The table lists the mean nearest-neighbour distance and density of 8 crystals with the fluorite structure, calculated with SevenNet-l3i5+D3(BJ) in SevenNet 0.13.0. Unlike the other columns, the mean atomic mass comes directly from the formula, not from the calculations.

```
crystal  mean atomic mass (u)  mean nearest-neighbour distance (Å)  density (g/cm³)
CaCl2                      37                                2.886              2.5
SrCl2                      53                                3.014              3.1
CaF2                       26                                2.369              3.2
BaH2                       46                                2.731              3.7
SiO2                       20                                1.973              4.2
ZrO2                       41                                2.218              6.1
HgF2                       80                                2.429              9.0
HfO2                       70                                2.187             10.8
```

In most cases, the density is lower where the mean nearest-neighbour distance is larger. Compared with SiO2, HgF2 has a larger mean nearest-neighbour distance, 2.429 Å against 1.973 Å, and nevertheless a higher density, 9.0 g/cm³ against 4.2 g/cm³.

ZrO2 (mean nearest-neighbour distance 2.218 Å, density 6.1 g/cm³) and HfO2 (mean nearest-neighbour distance 2.187 Å, density 10.8 g/cm³) match in mean nearest-neighbour distance but not in density. The mean nearest-neighbour distance spans from 1.973 Å for SiO2 to 3.014 Å for SrCl2.